**Table of minimum optical phonon frequency, mean nearest-neighbour distance, Fermi velocity and maximum zone-centre phonon frequency without LO shift for crystals that contain indium**

PBEsol calculations in the unnamed code gave the minimum optical phonon frequency, mean nearest-neighbour distance, Fermi velocity and maximum zone-centre phonon frequency without LO shift listed here for 15 crystals that contain indium.

| crystal | structure | min. optical phonon at Γ (cm⁻¹) | mean nearest-neighbour distance (Å) | mean Fermi velocity (×10⁵ m/s) | max. phonon at Γ, no LO shift (cm⁻¹) |
|---|---|---|---|---|---|
| ZnIn2 | fluorite | 102.8 | 2.8163 | 13.4 | 138.24 |
| LiInTe2 | R-3m | 45.9 | 2.9712 | 3.8 | 234.94 |
| Be3In | P-6m2 | 59.5 | 2.3797 | 8.1 | 597.95 |
| In3Au | Pmm2 | 10.7 | 3.1261 | 12.4 | 130.69 |
| InAuSn | half-Heusler | 114.1 | 2.8582 | 10.7 | 115.32 |
| In2NiAg | Heusler | 80.9 | 2.8135 | 10.1 | 141.75 |
| In2Cu | CdI2 type | 60.3 | 2.6887 | 11.2 | 180.24 |
| In2Ni | CdI2 type | 64.1 | 2.6242 | 5.9 | 210.68 |
| InAgAu2 | P3m1 | 48.0 | 2.8570 | 10.3 | 167.64 |
| InNiCu2 | F-43m | 151.7 | 2.5778 | 8.3 | 217.55 |
| InCu2Sb | P-6m2 | 111.7 | 2.5802 | 10.0 | 233.66 |
| Ti2InW | P4/mmm | 122.8 | 2.7576 | 3.4 | 289.12 |
| In2Rh | antifluorite | 144.2 | 2.7225 | 8.5 | 167.91 |
| InSnBi | I4mm | 42.0 | 3.2849 | 10.2 | 99.70 |
| In2Cd | antifluorite | 89.1 | 2.9512 | 13.1 | 119.64 |

The Fermi velocity ranged from 3.4 ×10⁵ m/s for Ti2InW to 13.4 ×10⁵ m/s for ZnIn2. Where the Fermi velocity was higher, the maximum zone-centre phonon frequency without LO shift was mostly lower. The comparison of ZnIn2 with InSnBi ran the other way. With 13.4 ×10⁵ m/s against 10.2 ×10⁵ m/s, ZnIn2 had the higher Fermi velocity, yet its maximum zone-centre phonon frequency without LO shift of 138.24 cm⁻¹ was higher than the 99.70 cm⁻¹ of InSnBi.